Crystals that contain sulfur: densities of states near the Fermi level

The following values are calculated, not measured: densities of states near the Fermi level for 17 crystals that contain sulfur, obtained with LDA in SIESTA 5.4.2. The crystal structures had been relaxed with PBEsol before these calculations. Note that the mean atomic mass column comes from the chemical formula, not from the calculations.

\begin{tabular}{lrrr}
\hline
crystal & structure & mean atomic mass (u) & DOS within 0.2 eV of the Fermi level (states/eV per atom) \\
\hline
GaCuS2 & P3m1 & 49 & 0.086 \\
Ni3Sn2S2 & R-3m & 68 & 0.520 \\
ZnCoPb2S4 & P4/mmm & 83 & 0.566 \\
Ba2TiMoS6 & P-3m1 & 61 & 0.458 \\
In2Co3S2 & R-3m & 67 & 0.737 \\
CrMoC2S2 & P2/m & 39 & 0.499 \\
BaNiS3 & P6\_3/mmc & 58 & 0.366 \\
Zr2CS & P6\_3/mmc & 57 & 0.193 \\
Nb2CS & P6\_3/mmc & 57 & 0.415 \\
Cu2S & I4\_1/amd & 53 & 0.047 \\
MoCS & Cmc2\_1 & 47 & 0.199 \\
TaVS5 & I4mm & 56 & 0.574 \\
PtTeS & P3m1 & 118 & 0.283 \\
InAuSeS & P4mm & 106 & 0.229 \\
Sn4S5 & I4/m & 71 & 0.415 \\
NbVS4 & Cmmm & 45 & 0.639 \\
Ba2TiNbS6 & P-3m1 & 61 & 0.114 \\
\hline
\end{tabular}

Cu2S shows the lowest density of states near the Fermi level (0.047 states/eV per atom), and In2Co3S2 the highest (0.737 states/eV per atom). The density of states near the Fermi level and the mean atomic mass vary largely independently of each other in these data.